For 9 crystals that contain cobalt, the degree of spin polarisation near the Fermi level and density of states near the Fermi level were calculated with WC in FLEUR and collected in the table below. Structural relaxation had been carried out earlier with a different method, PBEsol. The column of mean atomic masses was obtained from the formulas, not from the calculations.

| crystal | structure | degree of spin polarisation (%) | DOS within 0.2 eV of the Fermi level (states/eV per atom) | mean atomic mass (u) |
|---|---|---|---|---|
| CoNiPt4Ru2 | R-3m | 19.1 | 1.4 | 137.5 |
| Co4Rh | R-3m | 39.9 | 1.3 | 67.7 |
| Co4PdPt2Ir | P2/m | 49.8 | 1.1 | 115.6 |
| Co7W | P4/mmm | 53.5 | 1.0 | 74.5 |
| AlCoRh | P3m1 | 35.6 | 0.9 | 62.9 |
| BaCo2As2 | I4/mmm | 28.1 | 0.8 | 81.0 |
| Co3MoGe4 | R3 | 12.5 | 0.8 | 70.4 |
| Fe3Co5 | Pm | 46.3 | 0.8 | 57.8 |
| Fe5Co3 | Im-3m | 32.2 | 0.5 | 57.0 |

In these data, the degree of spin polarisation near the Fermi level did not follow the density of states near the Fermi level in any recognisable way. Of the crystals listed, Co7W had the highest degree of spin polarisation near the Fermi level, 53.5 %, and Co3MoGe4 had the lowest degree of spin polarisation near the Fermi level, 12.5 %.